Heat capacity at 300 K, transverse speed of sound and Poisson's ratio of crystals that contain lead

What follows is a table of heat capacity at 300 K, transverse speed of sound and Poisson's ratio for 13 crystals that contain lead, computed with PET-OMAD-S in UPET 0.3.1. Mean atomic masses are taken from the formulas rather than calculated.

| crystal | structure | isobaric heat capacity at 300 K (J/(K·mol of atoms)) | transverse speed of sound (km/s) | mean atomic mass (u) | Poisson's ratio |
|---|---|---|---|---|---|
| Sr6SnPbO2 | Fm-3m | 24.4 | 2.6 | 88.36 | 0.19 |
| Mg8GePb3 | Pm-3m | 24.1 | 2.3 | 74.06 | 0.20 |
| Mg3PbS4 | Pm-3m | 24.4 | 3.1 | 51.04 | 0.25 |
| CaPb | P4/mmm | 24.7 | 1.6 | 123.64 | 0.25 |
| CaPb3S4 | Pm-3m | 24.8 | 2.1 | 98.74 | 0.28 |
| CaMo2PbO8 | I-4 | 19.9 | 2.3 | 47.26 | 0.32 |
| Ge3PbO8 | Immm | 18.8 | 3.3 | 46.09 | 0.32 |
| Pd6SnPb | Fm-3m | 25.0 | 2.1 | 120.55 | 0.34 |
| WMoPb2O8 | I-4 | 20.2 | 1.8 | 68.52 | 0.35 |
| SrPbF4 | P4/mmm | 24.2 | 2.0 | 61.80 | 0.35 |
| BaPb3F8 | Pm-3m | 25.4 | 1.7 | 75.91 | 0.38 |
| Ag3Pb | Cu3Au type | 26.0 | 1.3 | 132.70 | 0.39 |
| SnPb | P4/mmm | 26.5 | 1.0 | 162.95 | 0.41 |

Crystals with a higher mean atomic mass mostly have a higher heat capacity at 300 K as well, though not in every case. Against the tendency, CaPb and BaPb3F8 stand the other way round in heat capacity at 300 K: CaPb has the higher mean atomic mass (123.64 u vs. 75.91 u), but a heat capacity at 300 K of 24.7 J/(K·mol of atoms), which is lower than 25.4 J/(K·mol of atoms). The same thing happens with Mg8GePb3 and Mg3PbS4. Although Mg8GePb3 has a higher mean atomic mass (74.06 u vs. 51.04 u), its heat capacity at 300 K is lower, with 24.1 J/(K·mol of atoms) for Mg8GePb3 against 24.4 J/(K·mol of atoms) for Mg3PbS4.